For 12 elemental crystals, elastic constant C11 and density as calculated with PBEsol using the unnamed code.

```
crystal,structure,C11 (GPa),density (g/cm³)
K,bcc,4.19,0.9
Ba,bcc,12.76,3.9
Mg,I4/mmm,31.04,1.8
La,P6_3/mmc,55.16,6.8
Sn,R-3,67.67,6.5
Ge,R-3,131.03,5.9
Ag,hcp,167.57,10.7
Ag,P6_3/mmc,169.11,10.8
Au,fcc,192.43,19.2
Hf,P6/mmm,209.38,13.9
Tc,hcp,531.38,11.6
Fe,hcp,604.93,9.4
```

The highest density belongs to Au at 19.2 g/cm³, the lowest density to K at 0.9 g/cm³. Where elastic constant C11 is higher, density is mostly higher as well. For Fe the elastic constant C11 is higher than for Au (604.93 GPa, 192.43 GPa), but the density is lower (9.4 g/cm³, 19.2 g/cm³).